Band gap, electron affinity and ionisation energy of single layers

8 single layers. Columns: band gap, electron affinity and ionisation energy. Values calculated with revPBE, run in GPAW. Before the runs, all structures had been relaxed with PBEsol.

| crystal | band gap (eV) | electron affinity (eV) | ionisation energy (eV) |
|---|---|---|---|
| CrGeTe3 | 0.3 | 4.49 | 4.8 |
| LiBrO4 | 3.6 | 4.20 | 7.8 |
| SnSO4 | 4.5 | 3.36 | 7.9 |
| HfSnO4 | 2.8 | 5.25 | 8.1 |
| Sc2SnTe4 | 0.5 | 4.40 | 4.9 |
| ZrSnS4 | 0.4 | 6.10 | 6.5 |
| SnBi2Te4 | 0.8 | 4.17 | 5.0 |
| HfS2 | 1.2 | 5.07 | 6.2 |

Range of band gap: from 0.3 eV for CrGeTe3 to 4.5 eV for SnSO4. In most rows a higher ionisation energy goes with a larger band gap.

ZrSnS4 and SnBi2Te4 go against the trend. Ionisation energy: 6.5 eV and 5.0 eV. Band gap: 0.4 eV and 0.8 eV, so the band gap of ZrSnS4 is smaller. Crystals that contain oxygen: 3, mean band gap 3.6 eV. All others: mean 0.6 eV.